### Computed substitution energy and maximum gap near the Fermi level for a set of point defects in crystals that contain tellurium

The table below lists the substitution energy and maximum gap near the Fermi level of 13 point defects in crystals that contain tellurium, calculated with PBEsol in CP2K 2026.2.

| crystal | crystal structure | defect | substitution energy (eV) | max. gap near the Fermi level (eV) |
|---|---|---|---|---|
| Cd4Te3Se | P-43m | I-doped, cell of 32 atoms | 0.551 | 0.50 |
| MgZn2Te3 | P3m1 | As-doped, cell of 24 atoms | 1.264 | 1.17 |
| CdHg5Te6 | P1 | Ag-doped, cell of 24 atoms | 0.488 | 0.24 |
| Mg2HgTe2Se | I-4m2 | Cu-doped, cell of 30 atoms | 0.777 | 0.54 |
| Pb2TeS | R-3m | Cl-doped, cell of 28 atoms | -0.605 | 0.27 |
| GeSb2Te3Se | – | Cl-doped, sheet, cell of 28 atoms | -0.492 | 0.65 |
| Cs2TeCl6 | Fm-3m | In-doped, cell of 36 atoms | -0.638 | 2.57 |
| CdTe | I-4m2 | In-doped, +0.75% biaxial strain in the (001) plane, cell of 32 atoms | 0.747 | 0.41 |
| CdHg4Te5 | I-4m2 | Bi-doped, cell of 30 atoms | 1.348 | 0.21 |
| Ga2TeSO | Imm2 | As-doped, cell of 30 atoms | 1.493 | 0.86 |
| KLiTe | P4/nmm | Cd-doped, +1.5% biaxial strain in the (001) plane, cell of 24 atoms | 2.170 | 1.55 |
| VAg3Te4 | P-43m | Se-doped, cell of 32 atoms | -0.422 | 0.41 |
| BiSb3Te6 | – | I-doped, sheet, cell of 30 atoms | -0.251 | 0.27 |

The highest substitution energy in the table belongs to Cd-doped KLiTe, at 2.170 eV, and the lowest to In-doped Cs2TeCl6, at -0.638 eV. Within this set, knowing the maximum gap near the Fermi level of a crystal says little about its substitution energy.

The defects are neutral, and their energies are for atoms exchanged with the pure elements.